This table gives calculated band gaps for 6 crystals of space group Pnnm. The method is GLLB-SC, and the program is GPAW. The crystal structures had been relaxed with PBEsol before these calculations. No calculation enters the mean atomic mass, which is fixed by the formula of each crystal.

\begin{tabular}{lrr}
\hline
crystal & band gap (eV) & mean atomic mass (u) \\
\hline
Mg3B2O6 & 9.22 & 17 \\
Ca3In2As4 & 0.80 & 72 \\
OsAs2 & 1.21 & 113 \\
OsP2 & 1.36 & 84 \\
CaCl2 & 9.73 & 37 \\
OsSb2 & 0.47 & 145 \\
\hline
\end{tabular}

- CaCl2 has the largest band gap in the table, 9.73 eV, and OsSb2 has the smallest, at 0.47 eV.
- The mean atomic mass and the band gap tend to move in opposite directions: a higher mean atomic mass usually comes with a smaller band gap.
- Compare OsAs2 with Ca3In2As4: a higher mean atomic mass for OsAs2 (113 u against 72 u) comes with a larger band gap (1.21 eV against 0.80 eV).